## Calculated distance to the site's neighbours and change in volume per atom of point defects in crystals that contain oxygen

For 16 point defects in crystals that contain oxygen, the table gives the distance to the site's neighbours and change in volume per atom. These are calculated values, obtained with PBE in VASP 6.6.1.

```
crystal	crystal structure	defect	mean distance to neighbours (Å)	change in volume (%)
MgSnB2O6	R-3	25% Si	1.584	7.6
ZrHfSi2O8	I-4m2	25% Fe	1.773	2.3
ZnGa2O4	spinel	6.25% N	2.007	0.4
Bi2SeO2	I4/mmm	Ge-doped, cell of 25 atoms	2.014	-1.6
Ba2ScTaO6	Amm2	N-doped, cell of 30 atoms	2.022	0.1
BaSnO3	cubic perovskite	Sb-doped, cell of 40 atoms	2.045	1.1
Al2Ga2SiO8	Cm	Ge-doped, cell of 26 atoms	2.071	3.6
ScAlO3	R32	16.7% F	2.088	3.8
Fe2BiSbO6	R3	Sn-doped, cell of 40 atoms	2.103	3.2
ScGaO3	R3c	16.7% N	2.156	3.0
Mg2Zn3O5	R3m	Cd-doped, cell of 30 atoms	2.199	2.2
Cu2O	Cmme	Cl-doped, +2.4% biaxial strain in the (110) plane, cell of 24 atoms	2.225	7.0
ZnCO3	R-3c	Au-doped, cell of 30 atoms	2.338	4.5
Na2BiSbO6	R3	Cd-doped, cell of 40 atoms	2.427	0.0
In2CO	P3m1	Cl-doped, cell of 36 atoms	2.724	3.7
Ba2SrZr3O9	P4/mmm	La-doped, cell of 30 atoms	2.932	-0.2
```

At 7.6 %, MgSnB2O6 with 25% Si tops the table in change in volume per atom, while Ge-doped Bi2SeO2 sits at the bottom with -1.6 %. If you sort the entries by distance to the site's neighbours, the change in volume per atom does not follow any clear pattern. Cd-doped Mg2Zn3O5 and Cl-doped Cu2O have nearly the same distance to the site's neighbours (2.199 Å and 2.225 Å), but their changes in volume per atom differ clearly: 2.2 % against 7.0 %.